For this part of the work we calculated the surface energy and mean nearest-neighbour distance of 6 films that contain silicon, using CHGNet 0.3.0 as implemented in the chgnet package, and the results are collected in the table below.

\begin{tabular}{lrrrr}
\hline
crystal & crystal structure & film & surface energy (J/m²) & mean nearest-neighbour distance (Å) \\
\hline
HfSiO4(001) & I4\_1/a & 5.3 Å & 0.661 & 1.737 \\
HfPdSi(010) & Pnma & 7.7 Å & 1.248 & 2.533 \\
Hf3Si2(101) & P4/mbm & 8.0 Å & 1.609 & 2.628 \\
NaSi2N3(110) & Cmc2\_1 & 9.5 Å & 1.143 & 1.822 \\
CeFeSi(100) & P4/nmm & 8.0 Å & 0.856 & 2.458 \\
VMn2Si(110) & Heusler & 4.0 Å & 1.491 & 2.340 \\
\hline
\end{tabular}

In most cases, the crystals whose mean nearest-neighbour distance is larger are also those whose surface energy is higher. The comparison between HfPdSi(010) and VMn2Si(110) runs the other way. Although the mean nearest-neighbour distance of HfPdSi(010) is larger, at 2.533 Å against 2.340 Å, its surface energy is lower, at 1.248 J/m² against 1.491 J/m².